### The volume per atom, formation energy and density of crystals of space group Cmmm that contain platinum

The table below lists the volume per atom, formation energy and density of 15 crystals of space group Cmmm that contain platinum. All values were calculated with SevenNet-l3i5 using SevenNet 0.13.0.

```
crystal     volume per atom (Å³)  formation energy (eV/atom)  density (g/cm³)
PtIr                        15.4                       0.176             20.9
Pd2Pt                       15.5                      -0.038             14.6
Mn2Ni9Pt                    11.4                      -0.065             10.1
Fe2Ni9Pt                    11.3                      -0.088             10.2
Fe4Co2NiPt                  11.9                      -0.110             10.4
Cu5AgPt2                    13.7                      -0.114             12.4
Mn3Zn4Pt                    13.9                      -0.114              9.3
AlCu2Pt                     13.6                      -0.349             10.7
Co3PtSi8                    13.5                      -0.490              6.1
LaNiPt4                     18.2                      -0.714             14.9
PtRuO4                      11.2                      -0.787              8.9
LaZn2Pt3                    18.7                      -0.815             12.7
LaZnPt4                     18.8                      -0.816             14.5
Al4NiPt2Ru                  13.8                      -0.885              9.9
ThLaPt4Si4                  18.4                      -1.048             11.4
```

A tendency is seen for the volume per atom to increase with the density: crystals with a higher density mostly show a larger volume per atom. Comparison of PtIr with LaZn2Pt3 shows a departure from this pattern. The density of PtIr is higher (20.9 g/cm³ compared with 12.7 g/cm³), whereas its volume per atom is smaller (15.4 Å³ compared with 18.7 Å³). A further exception is provided by Fe4Co2NiPt and Mn3Zn4Pt. The higher density is found for Fe4Co2NiPt (10.4 g/cm³ against 9.3 g/cm³), yet its volume per atom of 11.9 Å³ is smaller than the 13.9 Å³ obtained for Mn3Zn4Pt. The relation used throughout is that the density is the quotient of the mean atomic mass and the volume per atom. Masses are taken in u and volumes in Å³, and the factor 1.6605 gives the density in g/cm³. The 4 crystals that contain lanthanum have a mean volume per atom of 18.5 Å³, while the mean for the remaining crystals is 13.2 Å³.